The table below lists the mean nearest-neighbour distance, density of states near the Fermi level and surface energy of 6 films that contain nickel, calculated with PBE in CP2K.

| crystal | crystal structure | film | mean nearest-neighbour distance (Å) | DOS within 0.2 eV of the Fermi level (states/eV per atom) | surface energy (J/m²) |
|---|---|---|---|---|---|
| AlNi(001) | P2_13 | 11.6 Å | 2.4158 | 0.342 | 1.82 |
| NiSi2(0001) | CdI2 type | 21.2 Å | 2.3852 | 0.449 | 1.63 |
| ZnNi(110) | P4/mmm | 9.6 Å | 2.4938 | 0.469 | 1.60 |
| CoNiSi2(100) | P2_1 | 4.5 Å | 2.2911 | 0.578 | 1.34 |
| NiSb(10-10) | NiAs type | 6.9 Å | 2.5503 | 0.963 | 0.81 |
| Ni2SeS(11-20) | P-6m2 | 7.1 Å | 2.2611 | 1.105 | 0.19 |

Among these crystals, Ni2SeS(11-20) has the highest density of states near the Fermi level, at 1.105 states/eV per atom, and AlNi(001) the lowest, at 0.342 states/eV per atom. Without exception, the crystal that stands first by surface energy stands last by density of states near the Fermi level, and so on through the whole table.